This entry collects mean nearest-neighbour distance and surface energy of 16 films that contain zinc, each obtained with rigid-ion Morse in LAMMPS.

| crystal | crystal structure | film | mean nearest-neighbour distance (Å) | surface energy (J/m²) |
|---|---|---|---|---|
| Mg2ZnO3(100) | C2/m | 19.2 Å | 2.0976 | 1.1 |
| Mg4ZnO5(001) | Immm | 15.1 Å | 2.0779 | 2.0 |
| Mg3Zn2O5(001) | Immm | 22.5 Å | 2.0774 | 2.0 |
| MgZnO2(100) | Pmmn | 9.0 Å | 2.0330 | 2.0 |
| MgZn3O4(100) | Imm2 | 8.6 Å | 1.9861 | 1.1 |
| ZnSnO3(001) | C2/m | 6.0 Å | 1.9545 | 1.1 |
| Zn2SnO4(010) | Pbam | 9.7 Å | 1.9513 | 0.9 |
| Mg3ZnO4(11-20) | P3m1 | 4.8 Å | 1.9373 | 1.2 |
| MgZn2O3(010) | Imm2 | 9.8 Å | 1.9331 | 1.3 |
| MgZn5O6(100) | C2 | 9.7 Å | 1.9313 | 1.3 |
| TiZnO3(0001) | R-3 | 14.1 Å | 1.9241 | 1.0 |
| ZnO(10-10) | wurtzite | 5.6 Å | 1.9060 | 1.2 |
| Li2ZnGeO4(010) | C2/m | 4.4 Å | 1.8643 | 1.9 |
| ZnGeO3(11-20) | R3c | 7.5 Å | 1.8239 | 1.8 |
| Zn2GeO4(110) | I-42d | 5.0 Å | 1.7649 | 1.5 |
| Zn2SiO4(110) | I-42d | 9.9 Å | 1.6958 | 1.4 |

Among these crystals, the largest mean nearest-neighbour distance belongs to Mg2ZnO3(100) and the smallest mean nearest-neighbour distance to Zn2SiO4(110). Sorting by surface energy does not bring the mean nearest-neighbour distances into any clear order.